Calculated gap between filled and empty levels and outward shift of the neighbours for oxygen vacancies

Using VASP 6.6.1 with PBE, the gap between filled and empty levels and outward shift of the neighbours were calculated for 9 oxygen vacancies, and the results are collected in the table below.

| crystal | crystal structure | defect | gap between filled and empty levels (eV) | mean outward shift of neighbours (Å) |
|---|---|---|---|---|
| RbLi6BiO6 | R-3m | O vacancy, cell of 27 atoms | 0.6 | 0.2 |
| ZrHfSi2O8 | I-4m2 | O vacancy (site 1 of 2), cell of 35 atoms | 2.9 | -0.2 |
| SiO2 | P6_322 | O vacancy (site 2 of 2), cell of 35 atoms | 5.3 | -0.4 |
| MgZnO2 | P3m1 | O vacancy (next to 3 Mg and 1 Zn), cell of 35 atoms | 1.7 | -0.1 |
| Ga3InO6 | Cm | O vacancy (site 2 of 6), cell of 29 atoms | 1.7 | -0.1 |
| NaO | P-62m | O vacancy (site 1 of 2), cell of 35 atoms | 2.0 | -0.1 |
| ZnCdSnO4 | Pmma | O vacancy (3-fold site), cell of 27 atoms | 0.6 | -0.1 |
| CdO | rock salt | O vacancy, cell of 31 atoms | 0.2 | 0.0 |
| WO3 | Cmcm | O vacancy (next to 1 W), cell of 31 atoms | 0.0 | 0.3 |

Looking at the outward shift of the neighbours, the two ends of the range are the O vacancy in WO3 with 0.3 Å and the O vacancy in SiO2 with -0.4 Å. On the whole, the outward shift of the neighbours tends to be smaller where the gap between filled and empty levels is larger. The O vacancy in RbLi6BiO6 departs from this tendency: its gap between filled and empty levels is larger than that of the O vacancy in CdO (0.6 eV against 0.2 eV), yet its outward shift of the neighbours is larger (0.2 Å against 0.0 Å).